## Calculated change in volume per atom and maximum gap near the Fermi level for point defects in crystals that contain silicon

The 18 point defects in crystals that contain silicon in the table come with their change in volume per atom and maximum gap near the Fermi level. These are r2SCAN results from the unnamed code.

```json
[
  {"crystal": "SrSiO3", "crystal structure": "C2/c", "defect": "H-doped, cell of 30 atoms", "change in volume (%)": 1.5, "max. gap near the Fermi level (eV)": 5.32},
  {"crystal": "Ba3SiO5", "crystal structure": "I4/mcm", "defect": "Se-doped, cell of 36 atoms", "change in volume (%)": 5.7, "max. gap near the Fermi level (eV)": 3.98},
  {"crystal": "SiO2", "crystal structure": "P4_12_12", "defect": "6.25% Au", "change in volume (%)": -0.2, "max. gap near the Fermi level (eV)": 2.98},
  {"crystal": "Y2Si2O7", "crystal structure": "P2_1/m", "defect": "Sb-doped, cell of 44 atoms", "change in volume (%)": 1.6, "max. gap near the Fermi level (eV)": 2.98},
  {"crystal": "SiGe2SnO8", "crystal structure": "Cmm2", "defect": "12.5% Ga", "change in volume (%)": 0.6, "max. gap near the Fermi level (eV)": 2.75},
  {"crystal": "Si3N4", "crystal structure": "P6_3/m", "defect": "Pt-doped, cell of 42 atoms", "change in volume (%)": 1.4, "max. gap near the Fermi level (eV)": 2.36},
  {"crystal": "SiC", "crystal structure": "P6_3mc", "defect": "Nb-doped, cell of 32 atoms", "change in volume (%)": 2.7, "max. gap near the Fermi level (eV)": 2.04},
  {"crystal": "SnSiO4", "crystal structure": "Cmmm", "defect": "12.5% N", "change in volume (%)": 1.8, "max. gap near the Fermi level (eV)": 1.85},
  {"crystal": "HfSi2N4", "crystal structure": "Cc", "defect": "12.5% O", "change in volume (%)": 1.0, "max. gap near the Fermi level (eV)": 1.79},
  {"crystal": "ZnSiN2", "crystal structure": "R3m", "defect": "C-doped, cell of 28 atoms", "change in volume (%)": 0.1, "max. gap near the Fermi level (eV)": 1.78},
  {"crystal": "ZnSiP2", "crystal structure": "I-42d", "defect": "In-doped, cell of 32 atoms", "change in volume (%)": 2.2, "max. gap near the Fermi level (eV)": 1.54},
  {"crystal": "CdSiP2", "crystal structure": "I-42d", "defect": "10% B", "change in volume (%)": -2.1, "max. gap near the Fermi level (eV)": 1.50},
  {"crystal": "SiGe4SnN8", "crystal structure": "I-4", "defect": "In-doped, cell of 28 atoms", "change in volume (%)": 3.2, "max. gap near the Fermi level (eV)": 1.27},
  {"crystal": "CdSiAs2", "crystal structure": "I-42d", "defect": "Au-doped, cell of 40 atoms", "change in volume (%)": -0.6, "max. gap near the Fermi level (eV)": 0.71},
  {"crystal": "SiGe", "crystal structure": "wurtzite", "defect": "P-doped, cell of 36 atoms", "change in volume (%)": -0.8, "max. gap near the Fermi level (eV)": 0.37},
  {"crystal": "Si3Ge4", "crystal structure": "Imm2", "defect": "16.7% As", "change in volume (%)": 1.7, "max. gap near the Fermi level (eV)": 0.35},
  {"crystal": "SiC2", "crystal structure": "P3m1", "defect": "2.78% Ga", "change in volume (%)": 2.8, "max. gap near the Fermi level (eV)": 0.30},
  {"crystal": "Si", "crystal structure": "C2/m", "defect": "Bi-doped, cell of 32 atoms", "change in volume (%)": 2.5, "max. gap near the Fermi level (eV)": 0.25}
]
```

Of all entries, Se-doped Ba3SiO5 has the largest change in volume per atom, 5.7 %. CdSiP2 with 10% B has the smallest one, −2.1 %. Sorting by change in volume per atom does not bring any clear order into the maximum gap near the Fermi level.